For 6 crystals of space group Pmm2, I calculated the lattice parameter a and lattice parameter b with PBE+SOC in SIESTA. The results are in the table below.

| crystal | a (Å) | b (Å) |
|---|---|---|
| CaMgAsCl | 4.294 | 5.3479 |
| CaZnAsI | 4.390 | 4.8818 |
| HgSnTeSe | 4.475 | 5.8625 |
| CaMgAsI | 4.555 | 4.7968 |
| CaCdAsI | 4.666 | 4.9976 |
| CaHgAsI | 4.736 | 5.0989 |

Of the crystals in the table, CaHgAsI has the largest lattice parameter a, at 4.736 Å, and CaMgAsCl has the smallest lattice parameter a, at 4.294 Å. As far as this table shows, the lattice parameter a gives no clear indication of the lattice parameter b. Down the group, the lattice parameter a becomes larger at each step, as the series CaZnAsI 4.390 Å, CaCdAsI 4.666 Å, CaHgAsI 4.736 Å shows.

The calculations do not establish that all of these crystals can be made. Some of them have so far been described only on paper.